We report the band gaps of 14 crystals with the wurtzite structure. The values were obtained from LDA (VWN) calculations in FLEUR MaX-R8.1. Before these calculations, the structures were relaxed with r2SCAN, which is a different method. The calculations do not provide the mean atomic mass. It is obtained from the formula of each crystal.

| crystal | mean atomic mass (u) | band gap (eV) |
|---|---|---|
| BeO | 12.5 | 7.6 |
| AlN | 20.5 | 4.3 |
| AlP | 29.0 | 1.8 |
| ZnO | 40.7 | 0.7 |
| GeC | 42.3 | 2.3 |
| CdO | 64.2 | 0.0 |
| InN | 64.4 | 0.0 |
| CdS | 72.2 | 0.9 |
| MgTe | 76.0 | 2.2 |
| TaN | 97.5 | 0.0 |
| WN | 98.9 | 0.0 |
| TaP | 106.0 | 0.0 |
| InSb | 118.3 | 0.0 |
| CdTe | 120.0 | 0.4 |

There is a tendency for the band gap to be smaller where the mean atomic mass is higher. A departure from this pattern appears for CdTe and CdO. The mean atomic mass is higher for CdTe (120.0 u) than for CdO (64.2 u), yet the band gap is larger for CdTe (0.4 eV) than for CdO (0.0 eV). MgTe and ZnO likewise run against the tendency. With 76.0 u, MgTe has a higher mean atomic mass than ZnO, which has 40.7 u. Nevertheless, the band gap of MgTe is larger: 2.2 eV versus 0.7 eV.